This entry collects the mean nearest-neighbour distance, electron affinity and band gap of 7 films with (0001) faces. The values are results of r2SCAN calculations performed with the unnamed code.

| crystal | crystal structure | film | mean nearest-neighbour distance (Å) | electron affinity (eV) | band gap (eV) |
|---|---|---|---|---|---|
| SnO2(0001) | P3_221 | 14.6 Å | 1.939 | 5.5 | 2.156 |
| LiNbO3(0001) | R-3 | 18.9 Å | 1.925 | 2.6 | 4.438 |
| Y2O3(0001) | P-3m1 | 17.4 Å | 2.272 | 1.7 | 4.843 |
| MgNiO3(0001) | R-3 | 13.5 Å | 1.878 | 6.5 | 1.144 |
| Rb3As(0001) | P6_3/mmc | 5.4 Å | 3.624 | 1.6 | 0.290 |
| MgCuO3(0001) | R-3 | 9.1 Å | 1.900 | 7.5 | 0.496 |
| In2O3(0001) | R-3c | 14.8 Å | 2.093 | 4.6 | 1.804 |

The electron affinity ranges from 1.6 eV for Rb3As(0001) to 7.5 eV for MgCuO3(0001). Crystals with a larger mean nearest-neighbour distance tend, on the whole, to have a smaller electron affinity. Compare SnO2(0001) and LiNbO3(0001): the mean nearest-neighbour distance is larger for SnO2(0001) (1.939 Å against 1.925 Å), whereas the electron affinity of SnO2(0001) is larger (5.5 eV against 2.6 eV). This does not follow the tendency.